Table: mean nearest-neighbour distance, transverse speed of sound and Young's modulus of crystals of space group P2

We calculated mean nearest-neighbour distance, transverse speed of sound and Young's modulus for 19 crystals of space group P2. The method was MACE-MPA-0 and the program was MACE. The results are collected in the table below.

| crystal | mean nearest-neighbour distance (Å) | transverse speed of sound (km/s) | Young's modulus (GPa) |
|---|---|---|---|
| Ba2ZnHgO4 | 2.163 | 1.664 | 49.39 |
| Hf3SnSe8 | 2.610 | 1.678 | 51.10 |
| Al2Ga2Sb2PN | 2.212 | 2.020 | 51.66 |
| Hf3SnS8 | 2.503 | 2.362 | 83.15 |
| HfTiMo2O8 | 2.007 | 2.420 | 92.20 |
| Li2ZnSi2O6 | 1.730 | 3.795 | 102.23 |
| LaScTa2O8 | 1.990 | 2.449 | 115.45 |
| YTaNbInO8 | 1.985 | 2.665 | 124.62 |
| HfTi2SnO8 | 1.966 | 2.969 | 133.78 |
| YScTa2O8 | 1.979 | 2.784 | 141.95 |
| LuYTaNbO8 | 1.987 | 2.788 | 150.12 |
| MgZnW2O8 | 1.917 | 2.932 | 156.65 |
| LuScTaNbO8 | 1.975 | 2.952 | 160.54 |
| MgZrTa2O8 | 1.970 | 3.064 | 171.65 |
| MgHfTa2O8 | 1.967 | 2.975 | 185.86 |
| Co4NiCu3 | 2.472 | 3.051 | 215.04 |
| ZrHfCoNi3Si4 | 2.379 | 3.351 | 216.23 |
| HfTaNbSi6 | 2.597 | 4.020 | 308.96 |
| TiNbMoSi6 | 2.547 | 5.229 | 356.50 |

The mean nearest-neighbour distance is largest for Hf3SnSe8 (2.610 Å) and smallest for Li2ZnSi2O6 (1.730 Å). The mean nearest-neighbour distance and the transverse speed of sound show no clear relation in this table.